Here are the formation energy, density and mean nearest-neighbour distance I calculated for 10 crystals that contain iodine, using PET-OMat-S as implemented in UPET. The mean atomic mass is listed only for reference, since it follows from the formula rather than from the calculations.

| crystal | structure | formation energy (eV/atom) | mean atomic mass (u) | density (g/cm³) | mean nearest-neighbour distance (Å) |
|---|---|---|---|---|---|
| InTlGeI3Cl3 | R3m | −0.74 | 97.65 | 4.32 | 2.697 |
| Pr2Co2I | P6_3/mmc | −0.61 | 105.32 | 7.00 | 2.814 |
| K2PtI3Br | Amm2 | −1.08 | 104.84 | 4.10 | 2.840 |
| Cs2LiSbI4Br2 | Pm | −1.20 | 106.19 | 3.89 | 2.937 |
| AgAuI2 | I4/mcm | 0.11 | 139.66 | 8.13 | 2.994 |
| Ca2I3Br | C2/m | −1.84 | 90.13 | 3.68 | 3.043 |
| Cs2SnPbI3Cl3 | Pmmm | −1.35 | 107.88 | 4.04 | 3.170 |
| LaI | NiAs type | −1.18 | 132.91 | 6.64 | 3.342 |
| CsPbI3 | P4/mbm | −1.15 | 144.16 | 4.72 | 3.383 |
| K2SnPbI6 | P4/mmm | −0.99 | 116.55 | 3.85 | 3.400 |

The density and the formation energy broadly go together here, so that a higher density usually comes with a higher formation energy. LaI and K2SnPbI6 go against the trend. With a density of 6.64 g/cm³, LaI lies above K2SnPbI6 at 3.85 g/cm³, while its formation energy is lower, at −1.18 eV/atom against −0.99 eV/atom. The 3 crystals that contain bromine have a mean density of 3.89 g/cm³, while the others average 5.53 g/cm³.